Using VASP and PBEsol, we calculated the band gap, heat capacity at 300 K and entropy at 298 K of 6 crystals of space group P2_13, and the table that follows lists them for each crystal.

| crystal | band gap (eV) | isobaric heat capacity at 300 K (J/(K·mol of atoms)) | entropy at 298 K (J/(K·mol of atoms)) |
|---|---|---|---|
| TiSO | 1.26 | 20.29 | 19 |
| ZrSO | 2.36 | 20.70 | 21 |
| HfSO | 2.73 | 20.72 | 23 |
| NiAsSe | 0.00 | 23.95 | 31 |
| PdAsSe | 0.00 | 24.18 | 34 |
| GaPd | 0.00 | 24.64 | 36 |

The series TiSO 1.26 eV, ZrSO 2.36 eV, HfSO 2.73 eV shows what happens when one element moves down its group: the band gap rises with every step. As a rule, though not without exceptions, the crystals whose heat capacity at 300 K is higher are those whose band gap is smaller. Not every pair follows the trend. Compare HfSO and TiSO: the heat capacity at 300 K is 20.72 J/(K·mol of atoms) for HfSO and 20.29 J/(K·mol of atoms) for TiSO, while the band gap is 2.73 eV and 1.26 eV, so here the band gap is larger for the crystal whose heat capacity at 300 K is higher. If we split the table into the 3 crystals that contain sulfur and the remaining ones, the mean band gap is 2.12 eV for the first group and 0.00 eV for the second.